### Results for crystals of three elements: maximum atomic spin moments

In this table you will find 9 crystals of three elements. I computed their maximum atomic spin moments with MS-B86bl, running VASP. The crystal structures had been relaxed beforehand with a different method, r2SCAN. The mean atomic mass is taken from the formula, so it is not a calculated result like the rest of the table.

| crystal | max. spin moment of an atom (μB) | mean atomic mass (u) |
|---|---|---|
| Ti3WO8 (Immm) | 0.808 | 37.95 |
| AlNiCu3 (Cm) | 0.377 | 55.26 |
| CrAg2O2 (P-3m1) | 2.695 | 59.95 |
| MnBiO3 (R3m) | 3.768 | 62.38 |
| BiFeO3 (R3m) | 4.138 | 62.56 |
| NiBiO3 (R3m) | 1.006 | 63.13 |
| CoBiO3 (R3m) | 0.001 | 63.18 |
| Ir3WO8 (Immm) | 0.160 | 74.04 |
| MnCo5Pt2 (I4/mmm) | 3.577 | 92.47 |

If we sort the table by maximum atomic spin moment, CoBiO3 comes at one end with 0.001 μB and BiFeO3 at the other with 4.138 μB. A plot of maximum atomic spin moment against mean atomic mass for these crystals would show no clear trend. BiFeO3 and NiBiO3 have nearly the same mean atomic mass (62.56 u and 63.13 u), but their maximum atomic spin moment differs clearly: 4.138 μB against 1.006 μB.